Data brief: defect formation energy, outward shift of the neighbours and maximum shift of a host atom of point defects in crystals that contain carbon

This brief covers 11 point defects in crystals that contain carbon. For each, it gives defect formation energy, outward shift of the neighbours and maximum shift of a host atom. The values come from PBEsol calculations run in VASP.

```
crystal    crystal structure                                               defect  defect formation energy (eV)  mean outward shift of neighbours (Å)  max. shift of a host atom (Å)
ZrHfC2                P4/nmm  C vacancy (next to 1 Hf and 5 Zr), cell of 31 atoms                           1.3                                 0.066                           0.08
Si5GeC4                   Cm           Si vacancy (site 4 of 5), cell of 29 atoms                           4.5                                 0.329                           0.88
Si3Ge3SnC               P3m1                  Ge-on-Sn antisite, cell of 32 atoms                           0.5                                -0.123                           0.15
Zr3CN2                I4/mmm   Zr vacancy (next to 1 C and 5 N), cell of 29 atoms                           4.5                                 0.127                           0.13
HfTaNbC3                Imm2            C vacancy (site 2 of 3), cell of 29 atoms                           0.8                                 0.086                           0.12
HfTiC2                P4/mmm                  Ti-on-Hf antisite, cell of 32 atoms                           0.2                                -0.043                           0.04
CaTiB4C4                P4/m                    B-on-C antisite, cell of 40 atoms                           1.1                                 0.063                           0.13
MoSiC2                 P-4m2                   Si-on-C antisite, cell of 32 atoms                           0.3                                 0.445                           0.47
TiNbAlC                P-6m2                          C vacancy, cell of 31 atoms                           3.2                                 0.041                           0.06
NbMoC2                  Pmm2                         Mo vacancy, cell of 31 atoms                           5.3                                 0.164                           0.19
TaNb5C6                  P-6           Nb vacancy (site 4 of 4), cell of 35 atoms                           6.5                                 0.417                           1.04
```

The outward shift of the neighbours spans from -0.123 Å for the Ge-on-Sn antisite in Si3Ge3SnC to 0.445 Å for the Si-on-C antisite in MoSiC2. The trend is positive. A larger maximum shift of a host atom usually comes with a larger outward shift of the neighbours. Not every pair fits. For the Ge-on-Sn antisite in Si3Ge3SnC, the maximum shift of a host atom is 0.15 Å, larger than the 0.08 Å of the C vacancy in ZrHfC2. Its outward shift of the neighbours of -0.123 Å is smaller than the 0.066 Å of the C vacancy in ZrHfC2. Split the table by whether the crystals contain titanium. The 3 that do average 0.020 Å in outward shift of the neighbours. The rest average 0.189 Å. The defect energies are for neutral defects. Atoms are exchanged with the pure elements.